Calculations with HSE06@PBE, performed in GPAW, provide the ionisation energy, minimum direct gap and electron affinity of the 14 films that contain hydrogen tabulated below. The crystal structures had been relaxed with PBEsol beforehand.

```
crystal         crystal structure                    film  ionisation energy (eV)  minimum direct gap (eV)  electron affinity (eV)
BaTlSiH(11-20)               P3m1                   4.5 Å                    3.74                     0.87                    3.11
Cs2HF(11-20)                 R-3m                   8.6 Å                    3.77                     3.18                    0.66
RbH(110)                rock salt                  10.5 Å                    3.86                     3.33                    0.77
NaH(001)                rock salt                  12.0 Å                    4.91                     4.87                    0.80
BaPbH2Cl2(100)                  –  9 Å, Pb at the surface                    5.43                     3.05                    2.52
Na2HF(110)                 P4/mmm                   4.7 Å                    5.45                     5.01                    0.71
Li2HCl(10-10)                R-3m                   6.7 Å                    5.54                     3.97                    1.57
Na2HCl(11-20)                R-3m                   3.7 Å                    5.64                     4.52                    1.20
K2PtH4(100)                I4/mmm                  14.2 Å                    5.88                     3.74                    2.23
LaAlH6(11-20)                R-3m                   6.4 Å                    5.89                     3.88                    2.44
Cs2PtH6(110)                Fm-3m                  12.5 Å                    5.91                     4.79                    1.17
BaHCl(100)                 P4/nmm                   4.3 Å                    6.12                     5.10                    1.14
AgHF2(11-20)                 R-3m                   5.5 Å                    7.51                     4.05                    3.47
CsHF2(100)                 I4/mcm                   9.2 Å                    9.23                     8.34                    0.89
```

As a rule, though not without exceptions, a larger minimum direct gap is accompanied by a higher ionisation energy. A counterexample is provided by NaH(001) and K2PtH4(100). The former has the larger minimum direct gap, 4.87 eV as opposed to 3.74 eV, but the lower ionisation energy, 4.91 eV as opposed to 5.88 eV. The crystals CsHF2(100) and BaTlSiH(11-20) mark the two ends of the range in ionisation energy, with 9.23 eV and 3.74 eV, respectively.